## Defect formation energy and density of states near the Fermi level for a set of point defects in crystals that contain yttrium

In this exercise we examine 18 point defects in crystals that contain yttrium. The table reports their defect formation energy and density of states near the Fermi level, each calculated with PBEsol as implemented in GPAW 26.7.0.

```
crystal    crystal structure                                       defect  defect formation energy (eV)  DOS within 0.4 eV of the Fermi level (states/eV per atom)
YAu                CsCl type           Au-on-Y antisite, cell of 32 atoms                          −0.9                                                        0.6
YNbB4                   Pmmm           Y-on-Nb antisite, cell of 24 atoms                           0.9                                                        0.2
Y3TlP4                 Pm-3m    P vacancy (next to 6 Y), cell of 31 atoms                           3.1                                                        0.3
YGa3              Cu3Au type             Y interstitial, cell of 33 atoms                           0.4                                                        0.4
Y2TeSe                  R-3m                 Te vacancy, cell of 27 atoms                           3.5                                                        0.5
YB2C2                 P4/mbm                  B vacancy, cell of 39 atoms                           3.1                                                        0.2
YCdPt                   I4mm             C interstitial, cell of 28 atoms                           1.9                                                        0.3
YAgAu4                 F-43m           Ag-on-Y antisite, cell of 24 atoms                           3.0                                                        0.4
YGa2                  P6/mmm            Ga interstitial, cell of 25 atoms                           1.9                                                        0.4
YAs                rock salt             H interstitial, cell of 33 atoms                           0.7                                                        0.1
LaYPt4Si4               Cmmm   Pt vacancy (site 1 of 2), cell of 29 atoms                           3.1                                                        0.4
Y5Ge3               P6_3/mcm             Y interstitial, cell of 33 atoms                           4.6                                                        0.8
LaYB4C4                 P4/m                  Y vacancy, cell of 39 atoms                           4.0                                                        0.1
Y                        hcp             Y interstitial, cell of 37 atoms                           2.6                                                        1.5
NaYPd10               P6/mmm  Pd vacancy (12-fold site), cell of 35 atoms                           1.1                                                        0.8
YRu3B2                P6/mmm           Ru-on-Y antisite, cell of 36 atoms                           2.7                                                        0.7
YAlSi                   Cmcm           Al-on-Y antisite, cell of 36 atoms                           3.1                                                        0.3
YRh2             cubic Laves             B interstitial, cell of 25 atoms                           1.4                                                        0.7
```

For these crystals, knowing the density of states near the Fermi level tells us little about the defect formation energy. Of the crystals in the table, the Y interstitial in Y5Ge3 has the highest defect formation energy, at 4.6 eV, and the Au-on-Y antisite in YAu the lowest, at −0.9 eV.

The defect energies are for neutral defects, with atoms exchanged with the pure elements.